These 10 crystals that contain tin are listed with their density, mean nearest-neighbour distance and formation energy, which we calculated with PBEsol in VASP 6.6.1. No calculation is needed for the mean atomic mass, since the formula fixes it.

| crystal | density (g/cm³) | mean nearest-neighbour distance (Å) | mean atomic mass (u) | formation energy (eV/atom) |
|---|---|---|---|---|
| Zn3CdSn2O8 (Imm2) | 6.52 | 2.06 | 48 | −1.54 |
| CdSnO2 (Pmn2_1) | 7.14 | 2.25 | 66 | −1.07 |
| Si5Ge6Sn (Pm) | 4.31 | 2.41 | 58 | 0.04 |
| ZnSn4O5 (R-3m) | 7.12 | 2.41 | 62 | −0.95 |
| ZnSnAs2 (I-42d) | 5.52 | 2.50 | 83 | −0.15 |
| Zr3TiNi4Sn4 (P-43m) | 7.83 | 2.59 | 86 | −0.70 |
| NiAgPdSn (P4/nmm) | 10.69 | 2.67 | 98 | −0.25 |
| Rb8GeSnS8 (F-43m) | 3.23 | 2.75 | 63 | −0.97 |
| InPtSn (P4/mmm) | 10.80 | 2.76 | 143 | −0.50 |
| TbSnAs (P-6m2) | 7.99 | 2.93 | 118 | −0.56 |

InPtSn has the highest density in the table, 10.80 g/cm³, while Rb8GeSnS8 has the lowest, 3.23 g/cm³. Sort by density and the mean atomic mass mostly climbs along, though a few crystals step out of line. Zn3CdSn2O8 breaks this: its density is higher than that of Rb8GeSnS8, 6.52 g/cm³ against 3.23 g/cm³, yet its mean atomic mass is lower, 48 u against 63 u. The volume per atom decides it here. For Rb8GeSnS8 it is 32.274 Å³, for Zn3CdSn2O8 only 12.268 Å³. Since density is the mean atomic mass divided by that volume, Rb8GeSnS8 ends up less dense even though its atoms are heavier. NiAgPdSn and InPtSn have nearly the same density, 10.69 g/cm³ and 10.80 g/cm³, but clearly different mean atomic masses, 98 u and 143 u. One limit of these calculations is that they do not show whether the crystals can be made. Some of them are purely on paper.